### Crystals that contain gold, with calculated volumes per atom

The following 10 crystals that contain gold were calculated with PET-MAD-S 1.6 in UPET, and the table reports their volumes per atom. The mean atomic mass is not a calculated result but follows directly from the chemical formula.

```json
[
  {"crystal": "Cu2Ag3AuSn2 (Pm)", "volume per atom (Å³)": 17.451, "mean atomic mass (u)": 111},
  {"crystal": "Au3PtIr2 (P4mm)", "volume per atom (Å³)": 16.095, "mean atomic mass (u)": 195},
  {"crystal": "Cs2AuPCl6 (P4/mmm)", "volume per atom (Å³)": 27.803, "mean atomic mass (u)": 71},
  {"crystal": "AuPbO2 (P6_3/mmc)", "volume per atom (Å³)": 18.073, "mean atomic mass (u)": 109},
  {"crystal": "AgAu7 (Pmmm)", "volume per atom (Å³)": 17.768, "mean atomic mass (u)": 186},
  {"crystal": "Au2PdBi (P4/mmm)", "volume per atom (Å³)": 19.474, "mean atomic mass (u)": 177},
  {"crystal": "Cs4Au6S5 (P31m)", "volume per atom (Å³)": 33.155, "mean atomic mass (u)": 125},
  {"crystal": "In3Ag7Au2 (Amm2)", "volume per atom (Å³)": 18.895, "mean atomic mass (u)": 124},
  {"crystal": "ScAuSe2 (P3m1)", "volume per atom (Å³)": 26.099, "mean atomic mass (u)": 100},
  {"crystal": "Cu3Au (I4/mmm)", "volume per atom (Å³)": 13.142, "mean atomic mass (u)": 97}
]
```

The largest volume per atom in the table belongs to Cs4Au6S5 (33.155 Å³), and the smallest to Cu3Au (13.142 Å³). The mean atomic masses and volumes per atom listed here do not follow each other in any evident way. Although their mean atomic masses are almost equal, at 125 u and 124 u, Cs4Au6S5 and In3Ag7Au2 differ markedly in volume per atom: 33.155 Å³ against 18.895 Å³.